### Table of mean nearest-neighbour distance and density for crystals of space group Imm2

For 11 crystals of space group Imm2, the mean nearest-neighbour distance and density were calculated with PBEsol, using VASP, and are collected in the table below. The mean atomic mass in the table is fixed by the formula of each crystal, so no calculation is needed for it.

| crystal | mean nearest-neighbour distance (Å) | density (g/cm³) | mean atomic mass (u) |
|---|---|---|---|
| Cd4HgTe4S | 2.70 | 6.142 | 119.27 |
| Pd3Ru | 2.69 | 12.270 | 105.08 |
| Ta5VC3N3 | 2.05 | 12.592 | 86.15 |
| TiTa2W2C5 | 2.17 | 13.295 | 83.75 |
| Ga2Sb3AsN4 | 2.10 | 6.290 | 63.57 |
| TaNb5N6 | 2.21 | 9.483 | 60.79 |
| Nb2CO | 2.23 | 8.042 | 53.46 |
| LaSc3InN5 | 2.24 | 5.888 | 45.86 |
| LuYAl2O6 | 1.95 | 6.870 | 41.38 |
| KAlRu2O6 | 1.91 | 5.677 | 36.42 |
| NaPO2 | 1.76 | 2.323 | 21.49 |

Crystals with a larger mean nearest-neighbour distance tend to have a higher mean atomic mass as well, though not without exception. Compare LaSc3InN5 with Ta5VC3N3: the mean nearest-neighbour distance is larger for LaSc3InN5 (2.24 Å) than for Ta5VC3N3 (2.05 Å), while the mean atomic mass of LaSc3InN5 (45.86 u) is lower than that of Ta5VC3N3 (86.15 u). This is an exception to the tendency. No crystal in the table has a mean nearest-neighbour distance above that of Cd4HgTe4S, which is 2.70 Å, and none has one below that of NaPO2, which is 1.76 Å.